# Table of density of states near the Fermi level and formation energy for crystals that contain calcium

Calculations with PBE in VASP supplied the density of states near the Fermi level and formation energy of the 13 crystals that contain calcium shown in the table. Unlike the other columns, the mean atomic mass derives from the formula rather than from the calculations.

```
crystal             mean atomic mass (u)  DOS within 0.2 eV of the Fermi level (states/eV per atom)  formation energy (eV/atom)
KCa2OsO6 (Fm-3m)                      41                                                      0.468                     −1.5747
CaLu2ZrCu4 (R-3m)                     92                                                      0.765                     −0.1608
Ca2TaFeO6 (P4/mmm)                    41                                                      0.286                     −2.5348
BaCaNb2O6 (P4/mmm)                    46                                                      0.261                     −2.8077
CaAl2In2 (Imm2)                       65                                                      0.302                     −0.1453
CaNi2As2 (I4/mmm)                     61                                                      0.520                     −0.6718
BaCaTa2O6 (I-42m)                     64                                                      0.248                     −2.8100
CaCuSO (Cmcm)                         38                                                      0.599                     −1.3583
BaCaNb2O6 (P4mm)                      46                                                      0.257                     −2.8126
CaYAgGe (C2/m)                        77                                                      0.628                     −0.4946
Ca2TiNbO6 (P4/mmm)                    32                                                      0.200                     −2.9554
CaAg2P2 (I4/mmm)                      64                                                      0.380                     −0.3952
CaV2PbO6 (P4/mmm)                     45                                                      0.340                     −2.3070
```

Where the density of states near the Fermi level is higher, the formation energy is usually higher too. Take CaCuSO and CaAl2In2. The density of states near the Fermi level of CaCuSO is higher, 0.599 states/eV per atom against 0.302 states/eV per atom, but its formation energy, −1.3583 eV/atom, is lower than that of CaAl2In2, −0.1453 eV/atom. The mean density of states near the Fermi level is 0.239 states/eV per atom for the 3 crystals that contain niobium and 0.454 states/eV per atom for all other crystals in the table.